### Table of mean nearest-neighbour distance and surface energy for films that contain nickel

The following table holds calculated mean nearest-neighbour distance and surface energy for 8 films that contain nickel. The calculations used MACE-MPA-0 and were run in MACE.

```
crystal        crystal structure    film  mean nearest-neighbour distance (Å)  surface energy (J/m²)
BaNi2As2(001)               C2/m   4.0 Å                                 2.49                   0.57
Zr2InNi2(100)             P4/mbm  10.7 Å                                 2.64                   1.71
Ni2Ge(11-20)            P6_3/mmc   6.0 Å                                 2.43                   1.37
CoNi4(100)                  C2/m   3.5 Å                                 2.40                   2.28
NiPtGe2(010)              Pmc2_1  17.9 Å                                 2.43                   1.34
NiRu(11-20)                 R-3m   7.9 Å                                 2.52                   2.50
MgNi2P(100)                 Pnma  16.0 Å                                 2.34                   1.51
VNiPt(100)                  Imm2   4.0 Å                                 2.40                   2.20
```

The table shows no clear relation between mean nearest-neighbour distance and surface energy. No crystal here exceeds Zr2InNi2(100) in mean nearest-neighbour distance, and none falls below MgNi2P(100).